# Comparing minimum direct gaps across crystals that contain oxygen

I calculated the minimum direct gaps of 12 crystals that contain oxygen with mBJ. The program used was VASP 6.6.1. The results are collected in the table. Before these calculations, all structures were relaxed with PBEsol. The mean atomic mass depends only on the chemical formula. It is therefore not a calculated property.

| crystal | mean atomic mass (u) | minimum direct gap (eV) |
|---|---|---|
| TiSi2O6 (C222) | 22.2 | 5.2 |
| V2O5 (C2/c) | 26.0 | 2.0 |
| Ta3VO10 (Pm) | 53.8 | 1.9 |
| ZrO2 (fluorite) | 41.1 | 5.0 |
| TiO2 (P2_1/c) | 26.6 | 3.3 |
| KLaTi2O6 (Amm2) | 37.0 | 3.1 |
| Li2ZrMoO6 (R3) | 29.7 | 3.4 |
| Li2ZrWO6 (R3) | 38.5 | 4.2 |
| Zr3HfO8 (R-3m) | 48.3 | 5.1 |
| TaAlO4 (Pbcn) | 45.3 | 4.8 |
| RbTlAu2O4 (Amm2) | 93.5 | 2.4 |
| ScInO3 (C2/m) | 41.6 | 4.9 |

TiSi2O6 has a minimum direct gap of 5.2 eV. This is the largest minimum direct gap in the table. Ta3VO10 has the smallest minimum direct gap, at 1.9 eV. I could not find a clear trend between the minimum direct gap and the mean atomic mass in this table.